# Crystals that contain indium compared by degree of spin polarisation near the Fermi level, maximum atomic spin moment and density of states near the Fermi level

Using VASP at the revTPSS level, the degree of spin polarisation near the Fermi level, maximum atomic spin moment and density of states near the Fermi level were obtained for 8 crystals that contain indium. They are listed below. The crystal structures had previously been relaxed with PBEsol. The mean atomic mass column is obtained from the formula, not from the calculations. Whether each of these crystals can be made is not something such calculations reveal, and some are known only on paper.

\begin{tabular}{lrrrrr}
\hline
crystal & structure & mean atomic mass (u) & degree of spin polarisation (\%) & max. spin moment of an atom (μB) & DOS within 0.2 eV of the Fermi level (states/eV per atom) \\
\hline
InCo2Ni & Cmmm & 72.8 & 71.6 & 1.281 & 1.308 \\
CeIn3Hg2Rh & P-4m2 & 141.2 & 54.2 & 0.737 & 0.943 \\
CeIn3Cd2Rh & P-4m2 & 116.0 & 52.3 & 0.751 & 0.911 \\
MnInNiPt & F-43m & 105.9 & 30.0 & 3.710 & 0.580 \\
MnInNiIr & F-43m & 105.2 & 21.0 & 3.597 & 0.567 \\
MnInNiPd & F-43m & 83.7 & 28.9 & 3.740 & 0.559 \\
MnInNiAu & F-43m & 106.4 & 26.8 & 3.754 & 0.527 \\
InCo3BiS2 & R-3m & 80.7 & 59.9 & 0.354 & 0.342 \\
\hline
\end{tabular}

At 71.6 %, the degree of spin polarisation near the Fermi level of InCo2Ni is the highest in the table. That of MnInNiIr, 21.0 %, is the lowest. There is a general tendency for the degree of spin polarisation near the Fermi level to decrease as the maximum atomic spin moment increases. InCo2Ni and CeIn3Hg2Rh go against this: InCo2Ni has the larger maximum atomic spin moment (1.281 μB against 0.737 μB), yet its degree of spin polarisation near the Fermi level is higher (71.6 % against 54.2 %). MnInNiPd and MnInNiIr are a further exception. MnInNiPd has the larger maximum atomic spin moment (3.740 μB against 3.597 μB), yet its degree of spin polarisation near the Fermi level of 28.9 % is higher than that of MnInNiIr, which is 21.0 %. Splitting the table, the 4 crystals that contain manganese average 26.7 % in degree of spin polarisation near the Fermi level, while the others average 59.5 %.